The table lists the elastic constant C12 and transverse speed of sound of 14 crystals of the Cu3Au type, calculated with PET-MAD-S 1.6 in UPET 0.3.1.

| crystal | C12 (GPa) | transverse speed of sound (km/s) |
|---|---|---|
| SrBi3 | 42.81 | 1.0 |
| AuSn3 | 55.97 | 1.0 |
| NaPb3 | 28.11 | 1.1 |
| NaCd3 | 26.91 | 1.4 |
| Cd3Pd | 74.19 | 1.5 |
| AgPt3 | 175.69 | 1.6 |
| Pt3Sn | 157.07 | 1.6 |
| YIn3 | 39.47 | 1.9 |
| YPt3 | 116.28 | 2.1 |
| Cu3Ge | 101.85 | 2.1 |
| TaRu3 | 215.40 | 2.4 |
| ScPd3 | 105.57 | 2.5 |
| Mg3Sn | 26.03 | 2.8 |
| Al3Cu | 64.31 | 3.3 |

For these crystals, the elastic constant C12 is not a useful indicator of the transverse speed of sound.